Surface energy and mean nearest-neighbour distance, calculated for films with (100) faces

The table gives surface energy and mean nearest-neighbour distance for 13 films with (100) faces, calculated with MACE-MPA-0 in MACE.

| crystal | crystal structure | film | surface energy (J/m²) | mean nearest-neighbour distance (Å) |
|---|---|---|---|---|
| TiVO4(100) | Cmmm | 6.5 Å | 0.2 | 1.8588 |
| Sr2CdPt2(100) | Immm | 4.5 Å | 0.6 | 2.8338 |
| LaScTe(100) | P4/nmm | 8.9 Å | 0.7 | 3.0911 |
| Al4Cu3(100) | C2/m | 17.4 Å | 0.9 | 2.5987 |
| ScHfTaO6(100) | P4_2nm | 7.2 Å | 1.1 | 1.9701 |
| HfNiSiGe(100) | Pmn2_1 | 7.8 Å | 1.4 | 2.4382 |
| Cu5Pt(100) | C2/m | 20.9 Å | 1.4 | 2.5600 |
| NiPdSi2(100) | Pmn2_1 | 6.8 Å | 1.5 | 2.3213 |
| YNi2Si2(100) | I4/mmm | 3.9 Å | 1.6 | 2.3806 |
| NbVN2(100) | Imm2 | 8.5 Å | 1.9 | 2.0644 |
| Fe5Ni(100) | Cmmm | 4.0 Å | 2.1 | 2.3711 |
| Co4Ni(100) | C2/m | 7.1 Å | 2.5 | 2.4108 |
| WMo5(100) | P2/m | 10.9 Å | 3.3 | 2.6415 |

The table shows no clear tendency connecting mean nearest-neighbour distance with surface energy.